### Films that contain aluminium: band gap and electron affinity

The table lists band gap and electron affinity for 7 films that contain aluminium, calculated at the PBE+D3(BJ) level with CP2K. Before these calculations, each structure was relaxed with r2SCAN.

| crystal | crystal structure | film | band gap (eV) | electron affinity (eV) |
|---|---|---|---|---|
| Al2InSb3(010) | Imm2 | 13.5 Å | 0.7 | 4.01 |
| AlGa2Sb2As(100) | Imm2 | 4.3 Å | 0.9 | 4.08 |
| AlGa4As5(100) | Imm2 | 8.1 Å | 1.1 | 3.78 |
| AlGa2AsP2(11-20) | P3m1 | 7.9 Å | 1.3 | 4.18 |
| GaAlN2(100) | P-4m2 | 4.7 Å | 1.4 | 3.91 |
| Al4GaP5(100) | Imm2 | 7.8 Å | 1.5 | 4.22 |
| AlGa2N3(100) | Imm2 | 9.5 Å | 1.9 | 3.73 |

The electron affinity ranges from 3.73 eV for AlGa2N3(100) to 4.22 eV for Al4GaP5(100). Across the table, the electron affinity gives little indication of the band gap.